Computed longitudinal speed of sound and formation energy for crystals that contain tantalum

The table lists the longitudinal speed of sound and formation energy of 14 crystals that contain tantalum. All values were calculated with r2SCAN in VASP.

```
crystal                longitudinal speed of sound (km/s)  formation energy (eV/atom)
TaPd (R-3m)                                          4.49                      −0.109
Ta4NbMo (C2/m)                                       4.57                      −0.065
TaFeSb (half-Heusler)                                5.28                      −0.195
HfTaIr6 (Fm-3m)                                      5.35                      −0.831
TaS4 (P4/mcc)                                        5.35                      −0.634
TiTaSi2 (P4/mmm)                                     5.55                      −0.276
Ta2NbP3 (P-3m1)                                      5.70                      −0.549
Ta2N (P-31m)                                         5.73                      −1.037
TaC (NiAs type)                                      6.41                      −0.383
Hf3TaC4 (Pm-3m)                                      6.52                      −1.097
Mg2TaSb3O12 (Cmm2)                                   7.19                      −2.308
TaMoC2 (P4/mmm)                                      7.30                      −0.305
Rb2TaNbO6 (Fm-3m)                                    7.42                      −2.792
Ta2VN3 (R32)                                         7.43                      −1.345
```

Where the formation energy is higher, the longitudinal speed of sound is usually lower. The tendency does not hold for TaMoC2 and HfTaIr6. Although the formation energy of TaMoC2 is higher (−0.305 eV/atom against −0.831 eV/atom), its longitudinal speed of sound is higher (7.30 km/s against 5.35 km/s). At 7.43 km/s, the longitudinal speed of sound of Ta2VN3 is the highest in the set. The longitudinal speed of sound of TaPd is the lowest, at 4.49 km/s. Crystals that contain carbon (3 of them) have a mean longitudinal speed of sound of 6.74 km/s, compared with 5.82 km/s for the others.